This report covers 8 crystals that contain oxygen. Their band gap and density were obtained from PBEsol calculations carried out with VASP.

```
crystal,structure,band gap (eV),density (g/cm³)
Co3PdPt2O6,C2/m,0.0,10.56
Na2Li2Ta3NbO12,R3,3.2,6.51
BaMgZrHfO6,Pmmm,2.0,6.29
MgZn4O5,Imm2,1.0,5.13
Ti2NbVO8,C2/m,0.0,4.81
Sr2CaTi3O9,P4/mmm,1.8,4.77
W2TeS6O3,Cmmm,0.0,4.54
Ca2MgAs2H4O10,P-1,3.9,3.51
```

The density of Ti2NbVO8 (4.81 g/cm³) is very close to that of Sr2CaTi3O9 (4.77 g/cm³), while the band gap is clearly different: 0.0 eV for Ti2NbVO8 and 1.8 eV for Sr2CaTi3O9. Knowing the density of a crystal in this table tells you little about its band gap. For the 3 crystals that contain magnesium, the band gap averages 2.3 eV, compared with 1.0 eV for all the others.